# Minimum optical phonon frequency and maximum zone-centre phonon frequency without LO shift for a set of crystals of space group P4/mmm

For this exercise we took 7 crystals of space group P4/mmm and calculated their minimum optical phonon frequency and maximum zone-centre phonon frequency without LO shift with MACE-MPA-0, using MACE 0.3.16. The results are in the table. The mean atomic mass in the table was not a result of the calculations. It followed directly from the chemical formula.

| crystal | min. optical phonon at Γ (cm⁻¹) | mean atomic mass (u) | max. phonon at Γ, no LO shift (cm⁻¹) |
|---|---|---|---|
| ZrRu2Mo | 46.1 | 97 | 175.48 |
| ZnPd | 147.9 | 86 | 175.83 |
| AlCuAg2 | 80.5 | 77 | 232.46 |
| CdCoO2 | -49.5 | 51 | 441.06 |
| SrZrSnPbO6 | -96.9 | 60 | 734.50 |
| LiZr2PO6 | -392.3 | 32 | 763.45 |
| Ca2HfPbO6 | -167.1 | 56 | 768.47 |

As a rule, a higher maximum zone-centre phonon frequency without LO shift went along with a lower minimum optical phonon frequency in this table. The rule was a tendency, and it had exceptions. The trend breaks for ZnPd and ZrRu2Mo. Although the maximum zone-centre phonon frequency without LO shift of ZnPd is higher (175.83 cm⁻¹, compared with 175.48 cm⁻¹ for ZrRu2Mo), the minimum optical phonon frequency of ZnPd is higher (147.9 cm⁻¹, compared with 46.1 cm⁻¹). Looking down the minimum optical phonon frequency column, we found the largest value for ZnPd (147.9 cm⁻¹) and the smallest for LiZr2PO6 (-392.3 cm⁻¹). We listed imaginary frequencies as negative numbers in this table. Wherever one appeared, the structure was not stable in the form we had computed.